Calculations with PBE in CP2K give the formation energy and net spin moment per atom of the 12 crystals of space group P4/mmm shown in the table.

| crystal | formation energy (eV/atom) | net moment per atom (μB) |
|---|---|---|
| LiAl3Ni12 | -0.2987 | 0.24 |
| Ba2MnHgO4 | -2.0052 | 0.00 |
| Ca2MnHgO4 | -2.0472 | 0.00 |
| Al3CdNi12 | -0.2691 | 0.21 |
| ZnFeCo2 | -0.0432 | 1.32 |
| Sr2MnHgO4 | -2.0615 | 0.00 |
| MnAl2W | -0.0769 | 0.67 |
| RbYCr2O6 | -2.2228 | 0.40 |
| La2AlNiO6 | -2.6615 | 0.02 |
| CsYCr2O6 | -2.1115 | 0.40 |
| Ba2HfMnO6 | -2.7919 | 0.31 |
| La2MnAlO6 | -2.9061 | 0.39 |

The mean net spin moment per atom is 0.00 μB for the 3 crystals that contain mercury and 0.44 μB for the remainder. Across the table, net spin moment per atom does not follow formation energy in any evident way. Some of these crystals exist only on paper, and calculations of this kind cannot show whether all of them can be made.